What follows is a table of 8 crystals of space group Pm that contain chlorine. The density and lattice parameter a in it were calculated at the PET-OMat-S+D3(BJ) level with UPET. The mean atomic mass isn't a calculated result. It follows directly from the chemical formula. A word of caution: this kind of calculation says nothing about whether each crystal can actually be made, and some are known only on paper.

```
crystal,density (g/cm³),a (Å),mean atomic mass (u)
Bi4SeS3Cl4,6.1,7.7416,96.1
Sn2AsPCl2,3.9,6.2793,69.0
ZrHfP2Cl2,4.9,5.8941,67.1
Cs2Ag4IBrCl4,4.7,7.8353,87.2
Bi4Se3SCl4,6.4,7.0311,103.9
K2Ag4IBrCl4,4.2,6.5894,71.5
Be4IBr6Cl,3.5,5.5815,56.5
CsSrI2Cl,3.7,6.4471,102.0
```

There is a general tendency for the lattice parameter a to be larger when the mean atomic mass is higher, but it is a tendency, not a strict rule. For Bi4Se3SCl4 and Cs2Ag4IBrCl4, the mean atomic mass is 103.9 u and 87.2 u, and the lattice parameter a is 7.0311 Å and 7.8353 Å. Here the crystal with the higher mean atomic mass has the smaller lattice parameter a, against the tendency. The largest lattice parameter a in the table belongs to Cs2Ag4IBrCl4 (7.8353 Å). The smallest belongs to Be4IBr6Cl (5.5815 Å).